The lattice parameter a and net spin moment per atom of 7 crystals of space group Fm-3m that contain oxygen follow, all computed in GPAW with PBE.

```
crystal    a (Å)  net moment per atom (μB)
MnPd6O8    8.980                       0.2
Ba2FeMoO6  8.145                       0.4
La2FeCoO6  7.738                       0.5
Sr2MnCoO6  7.708                       0.6
Ba2CaOsO6  8.436                       0.2
Cd2CoTeO6  7.864                       0.3
Ba2TaRuO6  8.168                       0.1
```

The largest lattice parameter a belongs to MnPd6O8 (8.980 Å), the smallest to Sr2MnCoO6 (7.708 Å). Across the table, lattice parameters a and net spin moments per atom mostly move in opposite directions. Exceptions exist, among them MnPd6O8 and Ba2TaRuO6. The lattice parameter a of MnPd6O8 is larger (8.980 Å versus 8.168 Å), while its net spin moment per atom is larger (0.2 μB versus 0.1 μB). The crystals Ba2FeMoO6 and Ba2TaRuO6 have nearly the same lattice parameter a, 8.145 Å and 8.168 Å, but clearly different net spin moments per atom, 0.4 μB and 0.1 μB.